**Net spin moment per atom, density of states near the Fermi level and Fermi velocity for a set of crystals of space group P4/mmm: calculated values**

The table below lists the net spin moment per atom, density of states near the Fermi level and Fermi velocity of 12 crystals of space group P4/mmm, calculated with LDA in FLEUR. All calculations were performed on structures that had been relaxed beforehand with PBEsol.

\begin{tabular}{lrrr}
\hline
crystal & net moment per atom (μB) & DOS within 0.2 eV of the Fermi level (states/eV per atom) & mean Fermi velocity (×10⁵ m/s) \\
\hline
MgTi & 0.0 & 1.6 & 2.722 \\
BaMnAu2 & 1.0 & 0.7 & 4.615 \\
Ti2CoCu & 0.0 & 1.3 & 2.440 \\
MnFe2Co & 1.7 & 1.4 & 2.037 \\
Ta2MnFe & 0.2 & 0.7 & 3.480 \\
MnCo2Ni & 0.8 & 1.6 & 2.227 \\
Nb2FeRu & 0.3 & 0.9 & 3.228 \\
Ti2ZnAg & 0.0 & 1.3 & 3.001 \\
TaRu2Ge & 0.0 & 1.0 & 2.590 \\
In2CoCu & 0.1 & 0.5 & 4.948 \\
Mn2ZnAl & 1.2 & 0.7 & 3.525 \\
Ti2MnFe & 0.1 & 0.8 & 3.556 \\
\hline
\end{tabular}

Among the crystals in the table, 6 contain manganese. Their mean net spin moment per atom is 0.8 μB, while that of the rest is 0.1 μB. Sorting the crystals by net spin moment per atom does not bring out any consistent trend in the density of states near the Fermi level.